Table of mean nearest-neighbour distance, elastic constant C44 and formation energy for crystals that contain hafnium

Using UPET 0.3.1 at the PET-OMat-S level, the mean nearest-neighbour distance, elastic constant C44 and formation energy were obtained for 16 crystals that contain hafnium. They are listed below.

```
crystal                mean nearest-neighbour distance (Å)  C44 (GPa)  formation energy (eV/atom)
HfTi2N3 (I4/mmm)                                      2.11      116.0                      -1.783
HfTi4N5 (I4/m)                                        2.11      128.4                      -1.778
Zr3Hf2CN4 (I4mm)                                      2.27      118.7                      -1.659
Hf3Ti3N4 (R32)                                        2.16      116.4                      -1.458
ZrHfSiGeS2 (P-4m2)                                    2.64       78.4                      -1.143
BaHfAs2 (R-3m)                                        2.90       51.8                      -1.033
HfPtGe (half-Heusler)                                 2.67       71.7                      -0.971
Hf6AlSiC4 (P-6m2)                                     2.37      116.7                      -0.879
Rb2HfCdSe4 (P-6m2)                                    2.78        6.7                      -0.817
Hf3Ti3Al2C4 (P-3m1)                                   2.31      105.9                      -0.796
HfRu (CsCl type)                                      2.81       77.0                      -0.791
Hf2CoNi3Si4 (P-4m2)                                   2.38       93.5                      -0.746
Rb2HfCdTe4 (P-6m2)                                    2.99        6.1                      -0.576
HfFe2 (cubic Laves)                                   2.60       74.9                      -0.320
Hf2MoC3 (P6_3mc)                                      2.07       58.8                      -0.140
ZrHfTi2Cr8 (P3m1)                                     2.57       43.7                      -0.071
```

Where the formation energy is higher, the elastic constant C44 is mostly lower. Hf2CoNi3Si4 and BaHfAs2 go against this: Hf2CoNi3Si4 has the higher formation energy (-0.746 eV/atom against -1.033 eV/atom), yet its elastic constant C44 is higher (93.5 GPa against 51.8 GPa). HfFe2 and Rb2HfCdSe4 are a further exception. HfFe2 has the higher formation energy (-0.320 eV/atom against -0.817 eV/atom), yet its elastic constant C44 of 74.9 GPa is higher than that of Rb2HfCdSe4, which is 6.7 GPa.